In this section we compare 9 crystals of three elements. With AM05 in Quantum ESPRESSO, we calculate their minimum direct gap and effective hole mass, which the table lists. We first relax all structures with r2SCAN and then carry out the calculations on them. Unlike the other columns, the mean atomic mass is not a calculated result but follows from the formula.

| crystal | minimum direct gap (eV) | hole mass (mₑ) | mean atomic mass (u) |
|---|---|---|---|
| Na3BN2 (P2_1/c) | 1.969 | 3.25 | 17.97 |
| MgTiO3 (Cm) | 2.659 | 1.67 | 24.03 |
| Sc2AlN3 (Immm) | 1.519 | 0.39 | 26.49 |
| Ga2BN3 (R3) | 2.574 | 0.60 | 32.05 |
| GaBP2 (P-4m2) | 0.686 | 0.24 | 35.62 |
| HfGeO4 (R-3m) | 2.021 | 0.97 | 52.52 |
| CsNbO3 (Amm2) | 4.348 | 2.67 | 54.76 |
| La2Se2S (P-3m1) | 1.757 | 0.38 | 93.56 |
| LaTeCl (P4/nmm) | 0.567 | 0.44 | 100.65 |

The effective hole mass and the minimum direct gap mostly rise together: a larger effective hole mass usually comes with a larger minimum direct gap. Na3BN2 does not follow this trend. Its effective hole mass is larger than that of MgTiO3 (3.25 mₑ against 1.67 mₑ), but its minimum direct gap is smaller (1.969 eV against 2.659 eV). Of all the crystals here, Na3BN2 shows the largest effective hole mass, at 3.25 mₑ, while GaBP2 shows the smallest effective hole mass, at 0.24 mₑ.